Results for films with (110) faces: ionisation energy and band gap

This memo covers 9 films with (110) faces. For each one the table gives ionisation energy and band gap, as calculated with LDA in GPAW 26.7.0. We did not relax the structures in this step. That had already been done with HSE06.

```
crystal	crystal structure	film	ionisation energy (eV)	band gap (eV)
Pb3TeSe2(110)	P2/m	3.8 Å	4.3	0.2
MgVO3(110)	Cmcm	9.3 Å	4.1	0.3
In2GeTe(110)	I-42d	6.8 Å	4.8	0.4
CdSn4Se5(110)	I4/m	13.2 Å	4.5	0.4
SiN2(110)	Pa-3	7.9 Å	5.8	0.6
Ga2GeTe(110)	I-42d	4.2 Å	5.2	1.1
Cu2SiS3(110)	Cmc2_1	16.3 Å	5.5	1.4
Sr2SnO4(110)	Cmce	13.0 Å	5.6	2.4
Cs4TlCl5(110)	I4	15.1 Å	5.3	4.0
```

In most cases a higher ionisation energy goes along with a larger band gap. SiN2(110) goes against this: its ionisation energy is higher than that of Cs4TlCl5(110) (5.8 eV against 5.3 eV), yet its band gap is smaller (0.6 eV against 4.0 eV). The largest band gap in the table belongs to Cs4TlCl5(110), at 4.0 eV, and the smallest to Pb3TeSe2(110), at 0.2 eV.